### On the defect formation energy, maximum shift of a host atom and outward shift of the neighbours of nitrogen vacancies

Calculations with SevenNet-0+D3(BJ) in SevenNet 0.13.0 yield the defect formation energy, maximum shift of a host atom and outward shift of the neighbours for 8 nitrogen vacancies. These values make up the table.

```json
[
  {"crystal": "LiNO3", "crystal structure": "R-3c", "defect": "N vacancy, cell of 39 atoms", "defect formation energy (eV)": 3.08, "max. shift of a host atom (Å)": 1.234, "mean outward shift of neighbours (Å)": -0.36},
  {"crystal": "AlIn3N4", "crystal structure": "P-43m", "defect": "N vacancy, cell of 31 atoms", "defect formation energy (eV)": 2.02, "max. shift of a host atom (Å)": 0.342, "mean outward shift of neighbours (Å)": 0.00},
  {"crystal": "Si5GeN8", "crystal structure": "I-4", "defect": "N vacancy (next to 1 Ge and 2 Si), cell of 27 atoms", "defect formation energy (eV)": 3.91, "max. shift of a host atom (Å)": 0.346, "mean outward shift of neighbours (Å)": -0.12},
  {"crystal": "Ca3BN3", "crystal structure": "P4/mmm", "defect": "N vacancy (5-fold site), cell of 27 atoms", "defect formation energy (eV)": 3.61, "max. shift of a host atom (Å)": 0.122, "mean outward shift of neighbours (Å)": 0.06},
  {"crystal": "Si3Ge3N8", "crystal structure": "C2", "defect": "N vacancy (site 3 of 4), cell of 27 atoms", "defect formation energy (eV)": 3.99, "max. shift of a host atom (Å)": 0.297, "mean outward shift of neighbours (Å)": -0.07},
  {"crystal": "SrN6", "crystal structure": "Fddd", "defect": "N vacancy (2-fold site), cell of 55 atoms", "defect formation energy (eV)": -0.47, "max. shift of a host atom (Å)": 0.658, "mean outward shift of neighbours (Å)": -0.63},
  {"crystal": "Sc2InN3", "crystal structure": "I4/mmm", "defect": "N vacancy (next to 1 In and 5 Sc), cell of 29 atoms", "defect formation energy (eV)": 4.07, "max. shift of a host atom (Å)": 0.509, "mean outward shift of neighbours (Å)": 0.01},
  {"crystal": "YSc3AlN5", "crystal structure": "R3m", "defect": "N vacancy (site 3 of 5), cell of 29 atoms", "defect formation energy (eV)": 3.04, "max. shift of a host atom (Å)": 0.258, "mean outward shift of neighbours (Å)": 0.18}
]
```

Crystals with a larger outward shift of the neighbours tend to have a smaller maximum shift of a host atom. Compare the N vacancy in Sc2InN3 with the N vacancy in Si3Ge3N8. The outward shift of the neighbours is 0.01 Å for the N vacancy in Sc2InN3 and −0.07 Å for the N vacancy in Si3Ge3N8. The maximum shift of a host atom, however, is 0.509 Å for the N vacancy in Sc2InN3 and 0.297 Å for the N vacancy in Si3Ge3N8, so it is larger for the N vacancy in Sc2InN3. At 0.18 Å, the outward shift of the neighbours of the N vacancy in YSc3AlN5 is the largest in the table. At the other end stands the N vacancy in SrN6, with −0.63 Å. Only neutral defects are treated. The pure elements serve as the source and sink for the atoms exchanged.